Calculations with PBEsol in the unnamed code gave the change in volume per atom and distance to the site's neighbours listed here for 11 point defects in crystals that contain phosphorus.

```
crystal,crystal structure,defect,change in volume (%),mean distance to neighbours (Å)
YAlAsP,Pmm2,10% Si,-0.982,2.3319
ZnP2,Pna2_1,"As-doped, cell of 24 atoms",1.075,2.3689
Ga2AsP,P-4m2,25% Hg,4.468,2.5594
Al5SbAs3P,R3m,"Ge-doped, cell of 40 atoms",0.018,2.4413
AlGa5As3P3,Cm,"Si-doped, cell of 36 atoms",-0.212,2.3678
Al4SbP3,R3m,"Ge-doped, cell of 32 atoms",0.132,2.4356
Al5GaAs2P4,P3m1,"Pb-doped, cell of 48 atoms",1.198,2.6393
Cu4SnP10,R3m,"Ge-doped, cell of 30 atoms",-0.347,2.3682
CdSiP2,I-42d,"Ga-doped, cell of 32 atoms",0.781,2.3381
GaIn2P3,P3m1,16.7% Si,1.342,2.5103
MgPt5P,P4/mmm,"Se-doped, cell of 28 atoms",1.412,2.4941
```

Ga2AsP with 25% Hg had the largest change in volume per atom, 4.468 %, and YAlAsP with 10% Si the smallest, -0.982 %. Crystals with a larger change in volume per atom mostly had a larger distance to the site's neighbours as well. A counterexample was As-doped ZnP2 compared with Ge-doped Al5SbAs3P. Its change in volume per atom of 1.075 % exceeded the 0.018 % of Ge-doped Al5SbAs3P, but its distance to the site's neighbours of 2.3689 Å was smaller than the 2.4413 Å of Ge-doped Al5SbAs3P. Averaged over the 5 crystals that contain aluminium, the change in volume per atom was 0.031 %, compared with 1.455 % for the others.